## Volume per atom, formation energy and density for crystals of space group Pmn2_1, as calculated

Here we collect 12 crystals of space group Pmn2_1 together with their volume per atom, formation energy and density. Every value was calculated with rev-vdW-DF2, using VASP.

| crystal | volume per atom (Å³) | formation energy (eV/atom) | density (g/cm³) |
|---|---|---|---|
| NiCuAuSn | 15.2 | -0.072 | 11.93 |
| Sn2NF | 18.9 | -0.778 | 5.95 |
| ZrWSe4 | 22.5 | -0.768 | 7.28 |
| ReMoTe2S2 | 21.5 | -0.391 | 7.73 |
| MoSeO6 | 14.4 | -1.115 | 3.90 |
| PtWSe4 | 21.3 | -0.239 | 9.02 |
| Ge2AsF | 20.6 | -0.656 | 4.81 |
| HgZnTe2 | 36.2 | -0.096 | 5.98 |
| MnGeSeS | 19.8 | -0.324 | 5.00 |
| Re2TeS3 | 19.6 | -0.237 | 8.43 |
| CuGeSeS | 21.3 | -0.250 | 4.83 |
| TaCrTe4 | 26.6 | -0.224 | 7.73 |

As a rule of thumb, a higher density goes with a higher formation energy in this table, with some exceptions. ZrWSe4 and CuGeSeS go against this. Although ZrWSe4 has the higher density of the two (7.28 g/cm³ and 4.83 g/cm³), its formation energy of -0.768 eV/atom is lower than the -0.250 eV/atom of CuGeSeS.

A similar density does not guarantee a similar formation energy. Sn2NF has 5.95 g/cm³ and HgZnTe2 has 5.98 g/cm³, but their formation energies are -0.778 eV/atom and -0.096 eV/atom. The mean formation energy is -0.237 eV/atom for the 4 crystals that contain tellurium and -0.525 eV/atom for all the others. The formation energy ranges from -1.115 eV/atom for MoSeO6 up to -0.072 eV/atom for NiCuAuSn.